# Net spin moments per atom for crystals of space group Cmmm that contain ruthenium

We calculated the net spin moments per atom of 6 crystals of space group Cmmm that contain ruthenium at the PBE level with FLEUR. The values are listed in the table below. The mean atomic mass listed in the table is not a calculated quantity but follows directly from the chemical formula.

| crystal | mean atomic mass (u) | net moment per atom (μB) |
|---|---|---|
| Al2CoNiRu2 | 62.3 | 0.2 |
| NbRuO4 | 43.0 | 0.2 |
| Al2CoCuRu2 | 63.1 | 0.2 |
| Ga3Ru5 | 89.3 | 0.3 |
| CoRu | 80.0 | 1.2 |
| FeRu | 78.5 | 1.7 |

As a rule, though not in every case, the mean atomic mass is higher for crystals whose net spin moment per atom is larger. The trend does not hold for FeRu and Ga3Ru5. The net spin moment per atom is larger for FeRu (1.7 μB) than for Ga3Ru5 (0.3 μB), but the mean atomic mass of FeRu, 78.5 u, is lower than the 89.3 u of Ga3Ru5.